The following minimum direct gaps of 16 crystals of space group P-3m1 that contain nitrogen come from calculations I ran in GPAW with HSE06@PBE. Before these calculations, I relaxed all structures with PBEsol. The mean atomic mass needs no calculation. I derived it from the formula of each crystal.

```
crystal,minimum direct gap (eV),mean atomic mass (u)
Ca2HN,3.0,24
YInN2,2.0,58
ZnBe2N2,5.0,22
Li2SnN2,3.4,32
Al2GaN3,5.4,28
CaMg2N2,3.3,23
Ca2NF,2.7,28
SrZn2N2,1.8,49
Li2ZrN2,3.7,27
Zr2SN2,2.8,49
MgBe2N2,6.5,14
SrMg2N2,3.0,33
Hf2SN2,3.1,83
Be2CdN2,2.8,32
CaBe2N2,4.5,17
Ca2NCl,3.6,32
```

Of all entries, MgBe2N2 shows the largest minimum direct gap (6.5 eV) and SrZn2N2 the smallest (1.8 eV). Crystals with a larger minimum direct gap mostly have a lower mean atomic mass. Hf2SN2 and Ca2NF go against this: Hf2SN2 has the larger minimum direct gap of the two (3.1 eV against 2.7 eV), yet its mean atomic mass is higher (83 u against 28 u). I find a mean minimum direct gap of 4.7 eV for the 4 crystals that contain beryllium and of 3.1 eV for the remainder.